In the following table, 17 point defects in crystals that contain platinum are compared by their distance to the site's neighbours and substitution energy. These values come from calculations with PBE in VASP 6.6.1.

| crystal | crystal structure | defect | mean distance to neighbours (Å) | substitution energy (eV) |
|---|---|---|---|---|
| Y2Pt2BiSb | R3m | Pb-doped, cell of 24 atoms | 2.9181 | 1.0 |
| Li2PtSb | F-43m | Bi-doped, cell of 32 atoms | 2.8384 | 0.6 |
| Cu3Pt | Cu3Au type | Ga-doped, cell of 32 atoms | 2.6586 | −1.2 |
| BaPtSb | P-6m2 | Cu-doped, cell of 24 atoms | 2.5880 | 0.7 |
| PtAs2 | Pa-3 | Ir-doped, cell of 24 atoms | 2.4880 | 0.3 |
| TiPtGe | half-Heusler | Ir-doped, cell of 24 atoms | 2.5658 | 0.6 |
| GaInPt | half-Heusler | Pb-doped, cell of 24 atoms | 2.8344 | 0.7 |
| Na2Pt | Cmcm | Au-doped, +1.5% biaxial strain in the (10-10) plane, cell of 24 atoms | 3.2054 | −0.9 |
| ZnPt6Sn | P4/mmm | Al-doped, cell of 32 atoms | 2.7875 | −1.5 |
| PdPt3Si4 | Pm | Au-doped, cell of 32 atoms | 2.7443 | 1.6 |
| LiPt2 | cubic Laves | Cd-doped, cell of 24 atoms | 3.1440 | 0.5 |
| Co2PdPtSi2 | P-4m2 | Au-doped, cell of 24 atoms | 2.6713 | 0.9 |
| Pt4SiGe | C2/m | Ga-doped, cell of 24 atoms | 2.5593 | 0.6 |
| Pd3PtTe4Se4 | P3m1 | Cl-doped, cell of 36 atoms | 2.7172 | −0.1 |
| Ni3Pt | Cu3Au type | Zn-doped, cell of 32 atoms | 2.5621 | −0.1 |
| Pt2MoSi3 | Pmc2_1 | Zn-doped, cell of 24 atoms | 2.5577 | 2.1 |
| LiPt7 | Fm-3m | Ni-doped, cell of 32 atoms | 2.7365 | 0.2 |

For this set of crystals, the distance to the site's neighbours does not follow the substitution energy in any obvious way. Of the crystals in the table, Au-doped Na2Pt has the largest distance to the site's neighbours, at 3.2054 Å, and Ir-doped PtAs2 has the smallest distance to the site's neighbours, at 2.4880 Å. If the table is split, the 3 crystals that contain lithium give a mean distance to the site's neighbours of 2.9063 Å, and the remaining crystals give 2.7041 Å.

All defects considered here are neutral. Their energies refer to atoms exchanged with the pure elements.